## Calculated net spin moments per atom of crystals that contain oxygen

Using r2SCAN as implemented in VASP 6.6.1, we computed the net spin moments per atom of 8 crystals that contain oxygen. The table below summarizes these values. All structures had previously been relaxed with PBE+U, a different method from the one used for the properties. No calculation is needed for the mean atomic mass, which follows from the formula of each crystal.

| crystal | structure | net moment per atom (μB) | mean atomic mass (u) |
|---|---|---|---|
| RbFeAg2O3 | Pnma | 0.00 | 57.9 |
| KMn4O5F | P-4m2 | 0.00 | 32.5 |
| ZnCoSbO4 | P4_322 | 0.39 | 44.3 |
| Sr4MgV3O12 | P1 | 0.05 | 36.0 |
| LiCoCuO2 | Pnma | 0.00 | 32.3 |
| V2SnO5 | Cmc2_1 | 0.00 | 37.6 |
| Ba4VAuO6 | Cmcm | 0.17 | 74.4 |
| Li3Cr3SiO8 | P2 | 0.20 | 22.2 |

The net spin moment per atom does not follow the mean atomic mass in any evident way across this set.

It should be kept in mind that the calculations say nothing about whether each of these crystals can actually be made, and some are known only on paper.